Calculations with optB88-vdW in SIESTA supplied the Fermi velocity and density of states near the Fermi level of the 12 crystals of space group R-3m shown in the table. Before these calculations, the structures had been relaxed using PBE. Unlike the other columns, the mean atomic mass derives from the formula rather than from the calculations.

```
crystal  mean atomic mass (u)  mean Fermi velocity (×10⁵ m/s)  DOS within 0.2 eV of the Fermi level (states/eV per atom)
AgPt                    151.5                             8.3                                                       0.41
CuPt                    129.3                             7.5                                                       0.42
ZrTiN2                   41.8                             6.5                                                       0.41
TiMoN2                   43.0                             5.2                                                       0.56
ZrMoN2                   53.8                             4.5                                                       0.56
CoPt                    127.0                             3.7                                                       1.12
CoCu                     61.2                             3.4                                                       0.99
CoPd                     82.7                             3.4                                                       1.16
CoAg                     83.4                             3.2                                                       1.12
NiPt                    126.9                             3.2                                                       1.52
NiAu                    127.8                             2.9                                                       1.25
Ni3Ir                    92.1                             2.3                                                       1.81
```

In most pairs of crystals, the one whose Fermi velocity is higher has the lower density of states near the Fermi level. One departure from the trend concerns CoPt and CoCu. The Fermi velocity is 3.7 ×10⁵ m/s for CoPt and 3.4 ×10⁵ m/s for CoCu, while the density of states near the Fermi level is 1.12 states/eV per atom and 0.99 states/eV per atom respectively, so the density of states near the Fermi level of CoPt is higher. The mean density of states near the Fermi level is 1.53 states/eV per atom for the 3 crystals that contain nickel and 0.75 states/eV per atom for all other crystals in the table.